# Computed net spin moment per atom, density of states near the Fermi level and work function of films that contain iron

I ran revPBE calculations in GPAW for 7 films that contain iron, and the table collects the resulting net spin moment per atom, density of states near the Fermi level and work function. The atomic positions and cell shapes were taken from a prior PBEsol relaxation.

| crystal | crystal structure | film | net moment per atom (μB) | DOS within 0.2 eV of the Fermi level (states/eV per atom) | work function (eV) |
|---|---|---|---|---|---|
| FeCo3(11-20) | P-6m2 | 3.7 Å | 2.1 | 1.13 | 3.052 |
| FeO(101) | P4_2/mmc | 9.7 Å | 1.3 | 0.72 | 4.394 |
| Mn2Fe3Rh5(110) | – | 10 Å, Mn at the surface | 2.2 | 0.94 | 4.427 |
| FeB(001) | Pnma | 4.0 Å | 1.0 | 0.38 | 4.473 |
| MnFe3B4(001) | – | 8 Å, Mn at the surface | 0.9 | 0.60 | 4.475 |
| FeRh(110) | – | 10 Å, Fe at the surface | 2.1 | 0.85 | 4.656 |
| Fe3NiB4(001) | – | 8 Å, Ni at the surface | 0.6 | 0.65 | 4.869 |

The net spin moment per atom is largest for Mn2Fe3Rh5(110), with 2.2 μB, and smallest for Fe3NiB4(001), with 0.6 μB. If you compare densities of states near the Fermi level and net spin moments per atom, the crystals with the higher densities of states near the Fermi level mostly also have the larger net spin moments per atom. Fe3NiB4(001) goes against this. Its density of states near the Fermi level is higher than that of FeB(001) (0.65 states/eV per atom against 0.38 states/eV per atom), yet its net spin moment per atom is smaller (0.6 μB against 1.0 μB).